Crystals of space group Pm-3m: calculated transverse speed of sound, Poisson's ratio and elastic constant C11

The table below lists transverse speed of sound, Poisson's ratio and elastic constant C11 for 20 crystals of space group Pm-3m. All values were calculated with PET-OMat-S in UPET.

\begin{tabular}{lrrr}
\hline
crystal & transverse speed of sound (km/s) & Poisson's ratio & C11 (GPa) \\
\hline
Nb4CN3 & 3.77 & 0.3196 & 567.8 \\
Ca3GeAs & 2.74 & 0.2458 & 80.6 \\
ZnNi3C & 2.86 & 0.3542 & 364.5 \\
Na8SeS3 & 2.64 & 0.2389 & 42.4 \\
Mn3PdN & 2.28 & 0.3818 & 211.1 \\
Ta3NbC4 & 3.72 & 0.2644 & 643.0 \\
Mg3InC & 3.13 & 0.2571 & 106.8 \\
Ti3NiSi8 & 2.84 & 0.3714 & 131.6 \\
TiO & 5.15 & 0.2546 & 445.6 \\
Ge4SeS3 & 2.68 & 0.2524 & 147.5 \\
GaFe3N & 3.77 & 0.1810 & 320.0 \\
La3AlB & 1.79 & 0.3369 & 65.9 \\
Sc3GeSn & 2.95 & 0.2536 & 177.9 \\
Zr3HfC4 & 4.45 & 0.2135 & 461.5 \\
SrB6 & 5.79 & 0.1937 & 420.1 \\
Zr3NbC4 & 4.94 & 0.2091 & 487.6 \\
Sr4TeSe3 & 2.37 & 0.2332 & 87.2 \\
As & 2.29 & 0.3201 & 174.9 \\
Ni3AgC & 2.68 & 0.3515 & 317.0 \\
MgSn3S4 & 2.53 & 0.2944 & 136.0 \\
\hline
\end{tabular}

SrB6 shows the highest transverse speed of sound in the table, at 5.79 km/s, while La3AlB shows the lowest, at 1.79 km/s. The elastic constant C11 and the transverse speed of sound broadly rise together: where the elastic constant C11 is higher, the transverse speed of sound is mostly higher. Mn3PdN and Ca3GeAs go against this trend: Mn3PdN has the higher elastic constant C11 of the two (211.1 GPa against 80.6 GPa), yet its transverse speed of sound is lower (2.28 km/s against 2.74 km/s). Ni3AgC and Mg3InC do not follow the tendency either, since Ni3AgC has the higher elastic constant C11 (317.0 GPa vs. 106.8 GPa) while its transverse speed of sound is lower than that of Mg3InC (2.68 km/s vs. 3.13 km/s). For the 3 crystals that contain niobium, the transverse speed of sound averages 4.14 km/s. The other crystals average 3.11 km/s.